Below are 6 crystals of the ReO3 type. Their lattice parameter a, Fermi velocity and formation energy come from PBE calculations run in CP2K 2026.2. Unlike the other columns, the mean atomic mass comes from the formula, not from the calculations.

```
crystal  a (Å)  mean Fermi velocity (×10⁵ m/s)  mean atomic mass (u)  formation energy (eV/atom)
MoO3      3.83                            1.91                    36                     -1.8059
MoS3      4.69                            5.23                    48                      0.0007
ReO3      3.76                            8.62                    59                     -1.7267
WS3       4.67                            5.35                    70                     -0.0928
MoSe3     4.96                            5.43                    83                      0.1583
WSe3      4.94                            5.78                   105                      0.2154
```

Sorting by lattice parameter a roughly sorts by formation energy as well, in the same direction. This does not hold for MoO3 against ReO3. With 3.83 Å its lattice parameter a is larger than the 3.76 Å of ReO3, but its formation energy is lower: -1.8059 eV/atom compared with -1.7267 eV/atom.

For MoO3 3.83 Å, MoS3 4.69 Å, MoSe3 4.96 Å, where one element moves down its group, the lattice parameter a goes up at each step. Of the crystals in the table, MoSe3 has the largest lattice parameter a, 4.96 Å, and ReO3 the smallest, 3.76 Å.